All values in the table come from r2SCAN calculations in the unnamed plane-wave code, and they cover the elastic constant C33, density of states near the Fermi level and shear modulus of 11 crystals of space group P4/mmm that contain silver.

| crystal | C33 (GPa) | DOS within 0.2 eV of the Fermi level (states/eV per atom) | shear modulus (GPa) |
|---|---|---|---|
| AgPt | 208.3 | 0.54 | 45 |
| Cu2AgRh | 200.9 | 0.59 | 45 |
| Al3Ag | 174.3 | 0.28 | 47 |
| NiCu2Ag | 182.1 | 0.50 | 50 |
| Al4Ni3Ag | 204.1 | 0.32 | 69 |
| NiAgRu2 | 273.2 | 1.21 | 80 |
| NiAgIr2 | 288.6 | 1.35 | 88 |
| AgRh3 | 267.9 | 0.98 | 97 |
| AgIr2W | 307.2 | 0.73 | 99 |
| AgRu3 | 292.6 | 1.24 | 107 |
| TiAgIr2 | 336.0 | 0.78 | 113 |

- In terms of elastic constant C33, the range runs from 174.3 GPa for Al3Ag up to 336.0 GPa for TiAgIr2.
- On the whole, the elastic constant C33 rises with the shear modulus in this table.
- Against this, NiCu2Ag has a higher shear modulus than AgPt (50 GPa against 45 GPa), while its elastic constant C33 is lower: 182.1 GPa against 208.3 GPa.
- On average, the elastic constant C33 is 310.6 GPa for the 3 crystals that contain iridium and 225.4 GPa for the others.